# Table of layer spacing and energy above the bulk for sheets that contain tin

For 12 sheets that contain tin, the layer spacing and energy above the bulk were calculated with PET-OMat-S+D3(BJ) in UPET and are given in the table.

| crystal | form | layer spacing (Å) | energy above the bulk (J/m²) |
|---|---|---|---|
| SnP2S6 | 2 layers | 6.46 | 0.29 |
| TiSn2S6 | 2 layers | 5.73 | 0.37 |
| SnSe2 | 4 layers | 6.03 | 0.39 |
| ZrSn2S6 | 2 layers | 5.82 | 0.35 |
| HfSn2S6 | 2 layers | 5.81 | 0.35 |
| Sn4TeS7 | 2 layers | 6.04 | 0.33 |
| HfSnSe2S2 | 2 layers | 5.98 | 0.36 |
| Sn4Se7S | 2 layers | 6.04 | 0.37 |
| TiPtSnSe6 | 3 layers | 5.75 | 0.51 |
| Pt3SnS8 | 2 layers | 5.02 | 0.50 |
| Na2SnH6O6 | 2 layers | 4.57 | 0.59 |
| HfSnS4 | 2 layers | 5.80 | 0.36 |

Layer spacing ranges from 4.57 Å for Na2SnH6O6 to 6.46 Å for SnP2S6. The tendency is clear but not strict: a larger layer spacing usually means a lower energy above the bulk. Sn4Se7S goes against this: its layer spacing is larger than that of HfSn2S6 (6.04 Å against 5.81 Å), yet its energy above the bulk is higher (0.37 J/m² against 0.35 J/m²). ZrSn2S6 (layer spacing 5.82 Å) and TiPtSnSe6 (layer spacing 5.75 Å) are close in layer spacing but differ clearly in energy above the bulk, 0.35 J/m² against 0.51 J/m².